## Crystals that contain zinc: calculated density, band gap, formation energy and mean nearest-neighbour distance

Here we give the density, band gap, formation energy and mean nearest-neighbour distance for 11 crystals that contain zinc. These are calculated values, obtained with PBEsol in VASP.

```
crystal	structure	density (g/cm³)	band gap (eV)	formation energy (eV/atom)	mean nearest-neighbour distance (Å)
Hf2Zn2GeO8	C2/m	7.369	2.6	-2.4084	1.9574
ZnSnO3	Amm2	4.623	0.3	-1.3673	1.9709
Sc3Zn2AlO8	R-3m	4.444	3.2	-2.8985	1.9850
MgZn3O4	P4/mmm	6.109	1.2	-1.7432	2.1219
Ca4ZnO5	R-3m	3.988	3.2	-2.7073	2.3222
Zn6HgPbS8	P3m1	5.140	0.0	-0.6354	2.3817
Zn2AsBr	P2	5.280	0.4	-0.3436	2.4050
Zn3As2	P4_2/nmc	5.756	0.0	-0.0875	2.4442
Mn2ZnNi	P4/mmm	7.880	0.0	0.0813	2.4998
MgZnTeSe	Pmm2	4.505	1.2	-0.7396	2.5478
ZnCdCu4Pb2Te8	Amm2	6.566	0.0	-0.1194	2.6165
```

In this set, a higher formation energy generally comes with a larger mean nearest-neighbour distance, although the relation is not strict. ZnSnO3 goes against the trend when set beside Ca4ZnO5. Its formation energy is higher, -1.3673 eV/atom against -2.7073 eV/atom, while its mean nearest-neighbour distance is smaller, 1.9709 Å against 2.3222 Å. Hf2Zn2GeO8 and Sc3Zn2AlO8 also go against the tendency: Hf2Zn2GeO8 has the higher formation energy (-2.4084 eV/atom against -2.8985 eV/atom), yet its mean nearest-neighbour distance is smaller than that of Sc3Zn2AlO8 (1.9574 Å against 1.9850 Å). The mean nearest-neighbour distance ranges from 1.9574 Å for Hf2Zn2GeO8 to 2.6165 Å for ZnCdCu4Pb2Te8.